Calculated values of volume per atom and lattice parameter c follow for 6 crystals of space group Pmn2_1 that contain nitrogen. Method: PBE. Program: Quantum ESPRESSO 7.5.

| crystal | volume per atom (Å³) | c (Å) |
|---|---|---|
| In2AsN | 21.7 | 6.37 |
| HfTiN | 14.0 | 5.12 |
| Nb2VN3 | 10.2 | 5.01 |
| Ga2AsN | 17.0 | 5.88 |
| InAlN2 | 13.1 | 5.34 |
| Nb4CN3 | 10.8 | 5.21 |

Sorting by lattice parameter c roughly sorts by volume per atom too. A larger lattice parameter c mostly means a larger volume per atom. An exception: InAlN2 has a larger lattice parameter c than HfTiN (5.34 Å, 5.12 Å), but a smaller volume per atom (13.1 Å³, 14.0 Å³). The volume per atom ranges from 10.2 Å³ for Nb2VN3 to 21.7 Å³ for In2AsN.